# Notes on mean nearest-neighbour distance and density in crystals of space group R-3m

Table of mean nearest-neighbour distance and density, calculated with PET-MAD-S 1.6+D3(BJ) in UPET, covering 14 crystals of space group R-3m. Mean atomic masses were taken from the formulae and are not outputs of the runs.

```
crystal     mean atomic mass (u)  mean nearest-neighbour distance (Å)  density (g/cm³)
BaMgC2O6                   28.17                                1.522            3.904
B6P                        13.69                                1.757            2.637
BP                         20.89                                1.862            3.009
Sc2Al2InN5                 32.87                                2.139            5.354
HfNCl                      75.98                                2.315            7.423
HfS2                       80.87                                2.541            5.900
SrCdI2F2                   81.97                                2.718            5.247
ScInS2                     55.97                                2.726            4.143
KYS2                       48.03                                2.858            3.138
Bi2Se2S                   121.59                                2.867            7.293
Bi2Se3                    130.97                                2.893            7.556
CdI2                      122.07                                2.992            5.701
Bi2Te2S                   141.04                                3.015            7.481
Bi8Te9                    165.90                                3.093            7.900
```

Where the density is higher, the mean atomic mass tends to be higher as well. The trend fails for HfNCl and CdI2. Although the density of HfNCl is higher (7.423 g/cm³, against 5.701 g/cm³), its mean atomic mass is lower, at 75.98 u against 122.07 u. Why CdI2 is less dense than HfNCl despite its heavier atoms: each atom takes up more space (35.55 Å³ against 17.00 Å³). Since density is mass over volume per atom, that accounts for it.